Shear modulus and bulk modulus across crystals that contain ruthenium

The table lists shear modulus and bulk modulus for 11 crystals that contain ruthenium. All values were calculated with PET-OMat-S in UPET.

| crystal | structure | shear modulus (GPa) | bulk modulus (GPa) |
|---|---|---|---|
| FeRu2Sn3 | Imma | 63 | 124.77 |
| Zn2Fe3RuGe2 | I4mm | 44 | 127.46 |
| SrCaRu2O6 | Fm-3m | 55 | 154.24 |
| Ni3RuSi8 | Cmmm | 39 | 158.14 |
| Al2Ru | Cmcm | 86 | 161.35 |
| La3Fe4Ru4B6 | Fmm2 | 67 | 172.72 |
| Co4PtRuSi6 | I-42m | 35 | 179.45 |
| NiCuIrRu | Pmm2 | 110 | 229.92 |
| VRu | Imma | 100 | 234.04 |
| TaCo2Ru | P4/mmm | 118 | 235.45 |
| Ru3GaC | Pm-3m | 132 | 241.38 |

The shear modulus of Ru3GaC is the highest here, at 132 GPa. That of Co4PtRuSi6 is the lowest, at 35 GPa. Shear modulus and bulk modulus go together, as a rule. A higher shear modulus mostly comes with a higher bulk modulus. FeRu2Sn3 breaks the tendency. With 63 GPa, its shear modulus is higher than the 35 GPa of Co4PtRuSi6. Its bulk modulus of 124.77 GPa is lower than the 179.45 GPa of Co4PtRuSi6.

A calculation like this says nothing about synthesis. Some of these crystals exist only on paper.